**Crystals that contain sodium: volume per atom, density and band gap**

Values of volume per atom, density and band gap are given for 10 crystals that contain sodium. All were calculated with PBE in GPAW.

```
crystal,structure,volume per atom (Å³),density (g/cm³),band gap (eV)
Na2SeO,P-6m2,19.8,2.958,0.4
NaGe,I4_1/acd,33.2,2.390,0.6
NaCoO2,P6_3/mmc,9.7,4.858,0.8
NaS,zinc blende,31.9,1.435,0.0
NaLiCl2,P4/mmm,20.3,2.063,5.4
Na2Te,antifluorite,32.7,2.934,2.1
Na4IN,P-6m2,25.6,2.517,0.0
NaIn,CsCl type,27.1,4.227,0.0
Na2VZnO4,P-6m2,13.5,3.486,0.0
KNaPdF4,Fmm2,16.8,3.453,0.0
```

In this set, the band gap shows no clear dependence on the density.